Band gap and volume per atom of crystals of space group R32 from calculation

The following table gives band gap and volume per atom for 8 crystals of space group R32. The values were obtained with r2SCAN, as implemented in VASP.

| crystal | band gap (eV) | volume per atom (Å³) |
|---|---|---|
| Ta3Al2W3 | 0.00 | 16.34 |
| TaNb5C6 | 0.00 | 13.15 |
| Mo3AsP2 | 0.00 | 15.01 |
| Ta3CN2 | 0.00 | 11.02 |
| TaMo2N3 | 0.00 | 10.36 |
| SrZr3O6 | 0.24 | 13.25 |
| SrSc2HfO6 | 3.49 | 12.69 |
| SiO2 | 6.34 | 15.97 |

The band gap does not follow the volume per atom in any clear way here. Of the crystals listed, Ta3Al2W3 has the largest volume per atom (16.34 Å³) and TaMo2N3 the smallest (10.36 Å³).